Zirconium vacancies: defect formation energy and outward shift of the neighbours

I ran MACE-MPA-0 calculations in MACE on 17 zirconium vacancies, and the table below collects their defect formation energy and outward shift of the neighbours.

| crystal | crystal structure | defect | defect formation energy (eV) | mean outward shift of neighbours (Å) |
|---|---|---|---|---|
| ZrHfO4 | P-4m2 | Zr vacancy, cell of 47 atoms | 15.105 | 0.16 |
| Zr3Hf4Sn | Pmm2 | Zr vacancy (site 1 of 3), cell of 31 atoms | 2.665 | -0.02 |
| Zr4O | Pm-3m | Zr vacancy (12-fold site), cell of 39 atoms | 0.977 | 0.04 |
| Zr5Sn2C3 | R-3m | Zr vacancy (site 2 of 3), cell of 29 atoms | 4.048 | 0.15 |
| ZrBe5 | P6/mmm | Zr vacancy, cell of 53 atoms | 3.587 | -0.03 |
| ZrHf | WC type | Zr vacancy, cell of 35 atoms | 2.470 | -0.01 |
| ZrTiO4 | I-4m2 | Zr vacancy, −1% biaxial strain in the (001) plane, cell of 29 atoms | 14.299 | 0.13 |
| ZrTaC2 | R-3m | Zr vacancy, cell of 27 atoms | 5.777 | 0.06 |
| ZrTiH2 | Pmmm | Zr vacancy, cell of 31 atoms | 2.069 | -0.15 |
| Zr2Hf2N3 | R3m | Zr vacancy (3-fold site), −0.8% biaxial strain in the (0001) plane, cell of 27 atoms | 3.136 | 0.03 |
| Zr3TiC4 | Pm-3m | Zr vacancy, cell of 31 atoms | 8.253 | 0.07 |
| ZrHf3C4 | Cmmm | Zr vacancy, cell of 31 atoms | 7.766 | 0.09 |
| Ce2ZrS6 | P-3m1 | Zr vacancy, cell of 35 atoms | 5.879 | 0.25 |
| ZrCuSiP | P4/nmm | Zr vacancy, cell of 31 atoms | 4.418 | -0.03 |
| Zr3Hf3CN5 | P2/m | Zr vacancy (next to 6 N), cell of 23 atoms | 2.805 | 0.07 |
| ZrNi3 | P6_3/mmc | Zr vacancy, cell of 23 atoms | 2.588 | -0.07 |
| ZrHfCN | R3m | Zr vacancy, cell of 27 atoms | 4.983 | 0.10 |

Crystals with a larger outward shift of the neighbours mostly have a higher defect formation energy as well, though not in every case. I note an exception in the Zr vacancy in Zr4O and the Zr vacancy in ZrBe5. The outward shift of the neighbours is 0.04 Å for the Zr vacancy in Zr4O and -0.03 Å for the Zr vacancy in ZrBe5, and the defect formation energy is 0.977 eV and 3.587 eV, so the defect formation energy of the Zr vacancy in Zr4O is lower.

A second exception: the Zr vacancy in Zr5Sn2C3 has the larger outward shift of the neighbours (0.15 Å against 0.07 Å for the Zr vacancy in Zr3TiC4), yet its defect formation energy is lower (4.048 eV against 8.253 eV). Of all entries, the Zr vacancy in ZrHfO4 shows the highest defect formation energy, 15.105 eV. At the other end is the Zr vacancy in Zr4O, with 0.977 eV. The defects carry no charge, and atoms are exchanged with the pure elements in the energies given.